Calculated elastic constant C33, elastic constant C13 and volume per atom of crystals that contain phosphorus

Using GPAW 26.7.0 at the PBEsol level, we obtain the elastic constant C33, elastic constant C13 and volume per atom of 8 crystals that contain phosphorus, listed in the table.

| crystal | C33 (GPa) | C13 (GPa) | volume per atom (Å³) |
|---|---|---|---|
| Rb4HgP2 (R-3m) | 38.2 | 7.75 | 38.948 |
| In3SbP2 (P3m1) | 108.6 | 33.11 | 28.087 |
| AlTlAsP (P3m1) | 129.0 | 35.21 | 24.828 |
| Al4As3P (P3m1) | 152.3 | 38.79 | 22.326 |
| AlIn2AsP2 (P3m1) | 132.2 | 39.17 | 24.492 |
| SnP (P-3m1) | 77.0 | 39.50 | 24.652 |
| Al2InP3 (P3m1) | 152.4 | 44.41 | 22.027 |
| AlIn2AsP2 (I-4m2) | 96.3 | 54.80 | 24.377 |

Crystals with a higher elastic constant C13 mostly have a smaller volume per atom. SnP departs from this tendency. Its elastic constant C13 is higher than that of Al4As3P (39.50 GPa against 38.79 GPa), but its volume per atom is larger (24.652 Å³ against 22.326 Å³). The 5 crystals that contain aluminium have a mean volume per atom of 23.610 Å³, and the others have one of 30.562 Å³.